Calculated density, Debye temperature and minimum optical phonon frequency are given for 9 crystals of space group Cm. The calculations used PET-MAD-S 1.6 and were run in UPET 0.3.1.

| crystal | density (g/cm³) | elastic Debye temperature (K) | min. optical phonon at Γ (cm⁻¹) |
|---|---|---|---|
| Zr3HfTiN5 | 8.2 | 591.38 | 119 |
| Zr4HfNbN6 | 8.4 | 547.51 | 101 |
| Ga5BP6 | 4.1 | 481.49 | 91 |
| Si5Ge4SnC2 | 4.4 | 475.12 | 89 |
| AlGa3In2P6 | 4.1 | 372.74 | 58 |
| Ga5SbAs4 | 5.3 | 307.18 | 63 |
| Al2GaInSb4 | 4.9 | 242.12 | 39 |
| Al2InBi2As | 6.0 | 220.98 | 42 |
| CsNa3Se6 | 3.9 | 175.12 | 31 |

The highest Debye temperature in the table belongs to Zr3HfTiN5 (591.38 K), the lowest to CsNa3Se6 (175.12 K). Crystals with a higher minimum optical phonon frequency tend to have a higher Debye temperature as well, though not in every case. A counterexample is Ga5SbAs4 against AlGa3In2P6: its minimum optical phonon frequency is higher (63 cm⁻¹ against 58 cm⁻¹), but its Debye temperature of 307.18 K is lower than the 372.74 K of AlGa3In2P6. A mean Debye temperature of 278.61 K is found for the 3 crystals that contain indium, and one of 429.63 K for the rest. Not all of these crystals are known to be obtainable, and calculations of this kind cannot settle this. Some exist only on paper.